The values of densities of states near the Fermi level shown here for 17 crystals of space group P-3m1 come from r2SCAN calculations carried out in GPAW. Before these calculations, all structures had been relaxed using PBE. Unlike the other columns, the mean atomic mass comes straight from the formula rather than from the calculations.

```
crystal    mean atomic mass (u)  DOS within 0.2 eV of the Fermi level (states/eV per atom)
SrAl2Si2                     40                                                      0.083
NiPdBi2                     146                                                      0.581
Hf2V                        136                                                      0.875
CrWMo2N4                     60                                                      0.449
TiAl2PbO6                    41                                                      0.380
Co2NiSi6                     38                                                      0.219
ZnNiBi2                     136                                                      0.425
ZnPtSn2                     124                                                      0.388
CaAl2Si2                     30                                                      0.091
Ni2Ge3                       67                                                      0.529
ZrMoN2                       54                                                      0.307
SiSn                         73                                                      0.252
Si2C                         23                                                      0.143
HfMoP2                       84                                                      0.389
TiMoN2                       43                                                      0.297
CaAl2Ge2                     48                                                      0.065
AlCo2Si2                     40                                                      0.294
```

The density of states near the Fermi level ranges from 0.065 states/eV per atom for CaAl2Ge2 up to 0.875 states/eV per atom for Hf2V. Crystals with a higher mean atomic mass mostly show a higher density of states near the Fermi level as well, with some exceptions. Comparing SiSn and TiAl2PbO6 shows an exception. The mean atomic mass is higher for SiSn (73 u) than for TiAl2PbO6 (41 u). The density of states near the Fermi level, however, is lower for SiSn (0.252 states/eV per atom) than for TiAl2PbO6 (0.380 states/eV per atom). Likewise, CaAl2Ge2 and Co2NiSi6 do not follow the trend. The mean atomic mass of CaAl2Ge2 is higher, at 48 u against 38 u for Co2NiSi6, yet the density of states near the Fermi level of CaAl2Ge2, 0.065 states/eV per atom, is lower than that of Co2NiSi6, 0.219 states/eV per atom.